With PBE in Elk, the densities of states near the Fermi level were calculated for 8 crystals of space group P6_3/mmc. The table collects the results. For the crystal structures, a prior relaxation with r2SCAN was used. Of the listed quantities, only the mean atomic mass is not a calculated result, since the formula fixes it.

```json
[
  {"crystal": "La", "mean atomic mass (u)": 138.91, "DOS within 0.2 eV of the Fermi level (states/eV per atom)": 1.68},
  {"crystal": "Zr2AgC", "mean atomic mass (u)": 75.58, "DOS within 0.2 eV of the Fermi level (states/eV per atom)": 0.84},
  {"crystal": "InSiPb", "mean atomic mass (u)": 116.70, "DOS within 0.2 eV of the Fermi level (states/eV per atom)": 0.46},
  {"crystal": "TaC", "mean atomic mass (u)": 96.48, "DOS within 0.2 eV of the Fermi level (states/eV per atom)": 0.44},
  {"crystal": "Zr2InC", "mean atomic mass (u)": 77.32, "DOS within 0.2 eV of the Fermi level (states/eV per atom)": 0.29},
  {"crystal": "Ag", "mean atomic mass (u)": 107.87, "DOS within 0.2 eV of the Fermi level (states/eV per atom)": 0.28},
  {"crystal": "InAu2", "mean atomic mass (u)": 169.59, "DOS within 0.2 eV of the Fermi level (states/eV per atom)": 0.27},
  {"crystal": "ReB2", "mean atomic mass (u)": 69.28, "DOS within 0.2 eV of the Fermi level (states/eV per atom)": 0.21}
]
```

No clear connection between density of states near the Fermi level and mean atomic mass can be seen in these data. Of all entries, La has the highest density of states near the Fermi level (1.68 states/eV per atom) and ReB2 the lowest (0.21 states/eV per atom).